## Crystals of space group P-4m2: estimated Vickers hardness and bulk modulus

The following table gathers 14 crystals of space group P-4m2, together with their estimated Vickers hardness and bulk modulus as calculated at the PET-OMAD-S level in UPET.

| crystal | estimated Vickers hardness (GPa) | bulk modulus (GPa) |
|---|---|---|
| GaAlSb2 | 4.19 | 47.84 |
| Ga4SbP2N | 5.88 | 84.77 |
| AlIn3As4 | 3.91 | 54.94 |
| Al3GaSb4 | 4.29 | 47.42 |
| AlIn3P4 | 4.98 | 69.90 |
| Ga4AsP3 | 6.54 | 74.35 |
| GaIn3N4 | 8.68 | 140.10 |
| AlIn3Sb4 | 3.21 | 42.97 |
| Al2SbP | 5.01 | 65.01 |
| GaIn3As2N2 | 4.48 | 85.49 |
| GaInSb2 | 3.43 | 42.62 |
| Al2AsP | 5.82 | 76.08 |
| Ga3InSb4 | 3.55 | 45.98 |
| SiGe2Sn | 4.29 | 59.79 |

As a rule, though not without exceptions, the crystals whose bulk modulus is higher are also those whose estimated Vickers hardness is higher. You can see an exception in GaIn3As2N2 and Ga4AsP3: GaIn3As2N2 has the higher bulk modulus of the two, 85.49 GPa compared with 74.35 GPa, and still its estimated Vickers hardness (4.48 GPa) is lower than that of Ga4AsP3 (6.54 GPa). Of all the crystals here, GaIn3N4 has the highest bulk modulus (140.10 GPa), while GaInSb2 has the lowest (42.62 GPa).